Minimum direct gap and surface energy across a set of films with (010) faces

For 10 films with (010) faces, the minimum direct gap and surface energy were calculated with PBEsol using VASP, and the results are collected in the following table.

\begin{tabular}{lrrrr}
\hline
crystal & crystal structure & film & minimum direct gap (eV) & surface energy (J/m²) \\
\hline
GaIn3As2P2(010) & Cm & 10.4 Å & 0.98 & 0.625 \\
SrCaH4(010) & Pmc2\_1 & 20.8 Å & 2.77 & 0.708 \\
Al3Ga2As3P2(010) & Cm & 4.0 Å & 1.98 & 0.669 \\
Al2Ga4Sb3As3(010) & Cm & 18.8 Å & 0.24 & 0.600 \\
CsGaSe3(010) & P2\_1/c & 12.8 Å & 1.89 & 0.107 \\
InI(010) & Cmcm & 6.2 Å & 1.98 & 0.141 \\
Ga3SbAs2(010) & Imm2 & 18.5 Å & 0.49 & 0.692 \\
Cu2SiSeS2(010) & Imm2 & 11.0 Å & 0.45 & 0.371 \\
ZnCdHgTe3(010) & Imm2 & 9.0 Å & 1.12 & 0.247 \\
TiO2(010) & Pnma & 5.6 Å & 3.50 & 0.313 \\
\hline
\end{tabular}

The surface energy ranges from 0.107 J/m² for CsGaSe3(010) to 0.708 J/m² for SrCaH4(010). Comparing the minimum direct gap with the surface energy across the table reveals no clear trend. The 4 crystals that contain arsenic have a mean surface energy of 0.646 J/m², while the mean for the remaining crystals is 0.315 J/m².